# Summary of change in volume per atom and maximum gap near the Fermi level for point defects in crystals that contain zinc

The table below lists the change in volume per atom and maximum gap near the Fermi level of 13 point defects in crystals that contain zinc. All values were calculated with PBE in VASP.

```
crystal	crystal structure	defect	change in volume (%)	max. gap near the Fermi level (eV)
Zn5CdO6	P3m1	Li-doped, cell of 36 atoms	-0.8	0.40
Zn2SeS	P6_3mc	N-doped, cell of 32 atoms	-3.2	1.20
Mg2Zn3CdS6	P3m1	16.7% P	0.3	1.01
Zn3CdSe4	Pmm2	I-doped, +1.2% biaxial strain in the (100) plane, cell of 32 atoms	2.2	0.80
CdZnS2	P3m1	In-doped, cell of 32 atoms	1.1	1.13
ZnP2	P2_1/c	6.25% Ag	0.4	0.75
MgZn2HgTe4	P-4m2	V-doped, cell of 32 atoms	0.5	0.21
ZnSe	zinc blende	Au-doped, cell of 32 atoms	0.7	0.79
ZnO	wurtzite	5.56% Al	-0.2	0.75
ZnHgSe2	R3m	Sb-doped, cell of 28 atoms	1.9	0.46
ScZnInO4	Imma	Mn-doped, cell of 28 atoms	-1.1	1.28
ZnBeS2	P3m1	As-doped, −3% biaxial strain in the (0001) plane, cell of 36 atoms	0.7	2.67
Mg5Zn3O8	C2/m	Ga-doped, cell of 32 atoms	1.6	2.06
```

No consistent pattern links the change in volume per atom to the maximum gap near the Fermi level here. The 4 crystals that contain sulfur have a mean maximum gap near the Fermi level of 1.50 eV. For the others, the mean is 0.83 eV. At the upper end of the maximum gap near the Fermi level values is As-doped ZnBeS2, with 2.67 eV. At the lower end is V-doped MgZn2HgTe4, with 0.21 eV.